Gap between filled and empty levels and defect formation energy for a set of point defects in crystals that contain magnesium

For 13 point defects in crystals that contain magnesium, the table gives the gap between filled and empty levels and defect formation energy as obtained from PBEsol calculations carried out with GPAW.

```
crystal     crystal structure                                                                                 defect  gap between filled and empty levels (eV)  defect formation energy (eV)
MgSO4                    Cmcm                                                            S vacancy, cell of 35 atoms                                      3.92                           9.1
MgAl2O4                  Imma                                    O vacancy (next to 3 Al and 1 Mg), cell of 27 atoms                                      2.32                           6.7
Mg2NCl                   R-3m                                                      Mg interstitial, cell of 29 atoms                                      0.52                           6.5
Mg2Zn2CdO5                R3m                                              O vacancy (site 2 of 5), cell of 29 atoms                                      0.22                           5.3
MgZn3O4                  P3m1                                              O vacancy (site 3 of 4), cell of 31 atoms                                      0.92                           5.3
MgZnSe2                    Cm  Mg vacancy (site 2 of 2), +0.8% biaxial strain in the (10-10) plane, cell of 31 atoms                                      0.00                           4.8
Mg2SiGeN4                  Pc                                      Ge-on-Mg antisite (site 2 of 2), cell of 32 atoms                                      1.62                           4.1
MgZn5O6                  P3m1                                              O vacancy (site 1 of 6), cell of 35 atoms                                      1.30                           3.8
CaMg5Te6                   Cm                                             Mg vacancy (site 3 of 5), cell of 23 atoms                                      0.97                           3.2
MgZnGe2O6                  R3                                                    Ge-on-Zn antisite, cell of 40 atoms                                      1.64                           2.1
MgPb3S4                  R-3m                                             S vacancy (next to 6 Pb), cell of 31 atoms                                      0.32                           2.0
Sr2MgH6                 P-3m1                                                      Li interstitial, cell of 28 atoms                                      0.00                           0.8
CaMgTe2                  P3m1          Ca-on-Mg antisite, +1.2% biaxial strain in the (0001) plane, cell of 36 atoms                                      2.14                          -1.3
```

The defect formation energy ranges from -1.3 eV for the Ca-on-Mg antisite in CaMgTe2 to 9.1 eV for the S vacancy in MgSO4. Knowing the defect formation energy of a crystal in this table tells us little about its gap between filled and empty levels. If we separate the 6 crystals that contain oxygen from the others, their mean defect formation energy is 5.4 eV against 2.9 eV.